### Point defects in crystals that contain aluminium: distance to the site's neighbours and change in volume per atom

Below, 16 point defects in crystals that contain aluminium with their distance to the site's neighbours and change in volume per atom, each value calculated at the PBEsol level in VASP.

| crystal | crystal structure | defect | mean distance to neighbours (Å) | change in volume (%) |
|---|---|---|---|---|
| AlGa5N6 | P3m1 | 16.7% O | 2.03 | 2.81 |
| La2AlFeO6 | R-3 | Hg-doped, cell of 40 atoms | 2.21 | 2.25 |
| MnAlGe | P4/nmm | Sb-doped, cell of 24 atoms | 2.72 | 2.07 |
| Ti3Nb3Al2C4 | P3m1 | 25% Hg | 3.06 | 1.49 |
| Al3Ga2As5 | R3m | In-doped, cell of 30 atoms | 2.60 | 1.45 |
| Al3Ga2In3N8 | P3m1 | Cd-doped, cell of 48 atoms | 2.21 | 1.26 |
| Al5As2P3 | R3m | Sn-doped, cell of 40 atoms | 2.59 | 1.24 |
| ScAl2InN4 | I-4 | Pb-doped, −1% biaxial strain in the (001) plane, cell of 32 atoms | 2.28 | 1.14 |
| Al3Co | Cu3Au type | 25% Ni | 2.68 | 0.75 |
| AlIn5As2N4 | Cm | Sn-doped, cell of 36 atoms | 2.26 | 0.33 |
| AlGaAu | I-4m2 | 12.5% Ag, +4.5% biaxial strain in the (001) plane | 2.65 | 0.24 |
| TiTaAl12Mo2 | I4/mmm | Ga-doped, cell of 32 atoms | 2.78 | 0.02 |
| Al2InSbAs2 | Imm2 | Ga-doped, cell of 30 atoms | 2.50 | 0.00 |
| Al2Ru | I4/mmm | Ir-doped, −0.5% biaxial strain in the (001) plane, cell of 27 atoms | 2.78 | -0.04 |
| Al2RhRu | P4/mmm | 25% Mn | 2.60 | -0.05 |
| Sc3AlN4 | C2/m | 8.33% Ti | 2.12 | -1.57 |

Distance to the site's neighbours and change in volume per atom show no clear relation in this table. Of all entries, Ti3Nb3Al2C4 with 25% Hg has the largest distance to the site's neighbours, at 3.06 Å. AlGa5N6 with 16.7% O has the smallest, at 2.03 Å. For the 5 entries that contain nitrogen, the average distance to the site's neighbours comes to 2.18 Å, and for the remainder to 2.65 Å.